## Computed minimum direct gap and density across crystals of space group P4/mmm

Each row below is one of 19 crystals of space group P4/mmm, with its minimum direct gap and density as calculated by GPAW using PBE.

| crystal | minimum direct gap (eV) | density (g/cm³) |
|---|---|---|
| CsBaBr2Cl | 4.30 | 3.18 |
| Rb5ICl4 | 3.89 | 2.93 |
| CaZrAl2O6 | 2.41 | 4.64 |
| KTi2BiO6 | 2.19 | 6.01 |
| Tl2BrCl | 2.00 | 6.97 |
| KScZr2O6 | 1.99 | 4.41 |
| Hf3SnO8 | 1.73 | 9.76 |
| Cs2PdCl4 | 1.65 | 3.13 |
| Ba2InAgO4 | 1.46 | 6.07 |
| Ba2NbInO6 | 1.44 | 6.48 |
| In2ICl | 1.04 | 4.12 |
| Cs2GePbBr6 | 1.04 | 4.30 |
| CaTiTeO2 | 0.86 | 4.49 |
| Sr2TiPbO6 | 0.85 | 6.28 |
| BaTiAl2O6 | 0.84 | 5.22 |
| Tl2SnPbI6 | 0.73 | 5.00 |
| GePbB12 | 0.49 | 4.64 |
| CsRbSn2I6 | 0.47 | 4.06 |
| SiPbB12 | 0.40 | 4.16 |

Of all entries, Rb5ICl4 has the lowest density and Hf3SnO8 the highest, at 2.93 g/cm³ and 9.76 g/cm³ respectively. For these crystals, density and minimum direct gap vary largely independently of each other. CsBaBr2Cl and Cs2PdCl4 have nearly the same density (3.18 g/cm³ and 3.13 g/cm³), but their minimum direct gaps clearly differ: 4.30 eV against 1.65 eV.